Calculated density and volume per atom of crystals of two elements

For 8 crystals of two elements, the table shows density and volume per atom. These are results of revPBE+D4 calculations run in VASP. Mean atomic mass is not a calculated result. It follows from the formula.

| crystal | density (g/cm³) | mean atomic mass (u) | volume per atom (Å³) |
|---|---|---|---|
| CdSe (zinc blende) | 5.6 | 95.69 | 28.62 |
| InAs (zinc blende) | 5.5 | 94.87 | 28.46 |
| SnTe (CsCl type) | 7.5 | 123.16 | 27.09 |
| InAs (rock salt) | 6.9 | 94.87 | 22.67 |
| WGe (rock salt) | 12.8 | 128.24 | 16.70 |
| MoS2 (R3m) | 5.3 | 53.36 | 16.66 |
| BAs (zinc blende) | 5.4 | 42.87 | 13.28 |
| WC (Cmmm) | 14.4 | 97.93 | 11.32 |

The density and the mean atomic mass broadly rise together in this table. InAs (rock salt) and CdSe are an exception. The density of InAs (rock salt), 6.9 g/cm³, exceeds that of CdSe, 5.6 g/cm³, yet the mean atomic mass of InAs (rock salt) is lower: 94.87 u against 95.69 u. More room per atom makes CdSe less dense than InAs (rock salt): 28.62 Å³, compared with 22.67 Å³. That outweighs the greater mean atomic mass of CdSe, since density is mean atomic mass divided by volume per atom. At the top of the range in density stands WC, with 14.4 g/cm³. At the bottom stands MoS2, with 5.3 g/cm³.